**Calculated minimum direct gaps for crystals that contain phosphorus**

The workflow computed minimum direct gaps for 7 crystals that contain phosphorus. It used AM05 as the method and ABINIT as the program. The results are collected in the following table. PBE was used for an earlier relaxation of the crystal structures. Unlike the other values, the mean atomic mass requires no calculation. The formula determines it.

| crystal | mean atomic mass (u) | minimum direct gap (eV) |
|---|---|---|
| AlIn3As3P (Pm) | 78 | 0.17 |
| GaIn2P3 (P3m1) | 65 | 0.40 |
| GaInP2 (P3m1) | 62 | 0.49 |
| AlGa3As2P2 (Cm) | 56 | 1.02 |
| NbPO5 (P4/nmm) | 29 | 3.50 |
| AlPO4 (I-4) | 20 | 5.82 |
| B2PN (R3m) | 17 | 1.31 |

Sorting by minimum direct gap gives a rough picture of the mean atomic mass. Crystals with a larger minimum direct gap mostly have a lower mean atomic mass. The tendency does not hold for every pair. For NbPO5, the minimum direct gap is larger than for B2PN (3.50 eV and 1.31 eV), but the mean atomic mass is higher (29 u and 17 u).

The largest minimum direct gap in the table is that of AlPO4, 5.82 eV. The smallest is that of AlIn3As3P, 0.17 eV. The mean minimum direct gap is 0.35 eV for the 3 crystals that contain indium and 2.91 eV for all others.